Calculated gap between filled and empty levels and substitution energy of strontium-doped crystals

This table holds calculated values for 11 strontium-doped crystals. It gives their gap between filled and empty levels and substitution energy. PBEsol in GPAW 26.7.0 was used.

| crystal | crystal structure | defect | gap between filled and empty levels (eV) | substitution energy (eV) |
|---|---|---|---|---|
| CaMgC2N4 | C2/m | Sr-doped, cell of 32 atoms | 3.43 | 0.496 |
| Ba3Hf2SnO9 | P4/mmm | Sr-doped, cell of 30 atoms | 2.75 | 0.171 |
| Ba2HfTiO6 | Fm-3m | Sr-doped, cell of 40 atoms | 2.43 | 0.005 |
| Ba2ZrSnO6 | P4/mmm | Sr-doped, cell of 30 atoms | 2.41 | 0.147 |
| Ba3Sc2S6 | I4/mmm | Sr-doped, cell of 33 atoms | 0.96 | 0.422 |
| Ba3AlAs3 | Cmce | Sr-doped, cell of 28 atoms | 0.56 | 0.091 |
| Na3CaYSe4 | P-43m | Sr-doped, cell of 36 atoms | 0.00 | 1.137 |
| YSc2AlN4 | P2/m | Sr-doped, cell of 32 atoms | 0.00 | 4.666 |
| KMgP | P4/nmm | Sr-doped, cell of 24 atoms | 0.00 | 0.500 |
| YZnCuP2 | P3m1 | Sr-doped, cell of 30 atoms | 0.00 | 1.213 |
| K4BrCl3 | R-3m | Sr-doped, +1% biaxial strain in the (0001) plane, cell of 32 atoms | 0.00 | 0.865 |

- Split the table into the 3 crystals that contain oxygen and the rest. The mean gap between filled and empty levels is 2.53 eV for the first group and 0.62 eV for the second.
- Crystals with a larger gap between filled and empty levels mostly have a lower substitution energy.
- One exception is Sr-doped CaMgC2N4. It has a larger gap between filled and empty levels than Sr-doped Ba3AlAs3 (3.43 eV against 0.56 eV), but a higher substitution energy (0.496 eV against 0.091 eV).

We treat neutral defects only. The energies assume exchange of atoms with the pure elements.